The table below lists the Poisson's ratio and band gap of 12 crystals that contain selenium. All values were calculated with HISS in the unnamed plane-wave code.

| crystal | Poisson's ratio | band gap (eV) |
|---|---|---|
| Cd2SeO (P-4m2) | 0.3853 | 1.34 |
| GaInAg2TeSe3 (P1) | 0.3436 | 1.60 |
| Ga2CuAgTe2SeS (P1) | 0.3078 | 1.79 |
| Zn2SeO (P-4m2) | 0.3332 | 2.05 |
| MgAg2SiSe4 (I-42m) | 0.3556 | 2.28 |
| MgCuAgSiSe4 (I-4) | 0.3371 | 2.40 |
| MgCu2SiSe4 (I-42m) | 0.3161 | 2.62 |
| LiGa2AgSe4 (I-4) | 0.3124 | 2.83 |
| Mg2AlAgSe4 (I-42m) | 0.3440 | 3.35 |
| Al2Cu2SeS3 (C2) | 0.3024 | 3.48 |
| LiGaSe2 (I-42d) | 0.2867 | 3.70 |
| Li2Al2SeS3 (C2) | 0.2878 | 4.75 |

The highest Poisson's ratio belongs to Cd2SeO (0.3853), and the lowest to LiGaSe2 (0.2867). There is a tendency here: a larger band gap usually goes along with a lower Poisson's ratio. Here is one case that does not fit: the band gap is 3.35 eV for Mg2AlAgSe4 and 1.79 eV for Ga2CuAgTe2SeS, while the Poisson's ratio is 0.3440 for Mg2AlAgSe4 and 0.3078 for Ga2CuAgTe2SeS, so Mg2AlAgSe4 has the higher Poisson's ratio of the two. A word of caution: whether all of these crystals can be made is not something these calculations can show. Some of them are only on paper.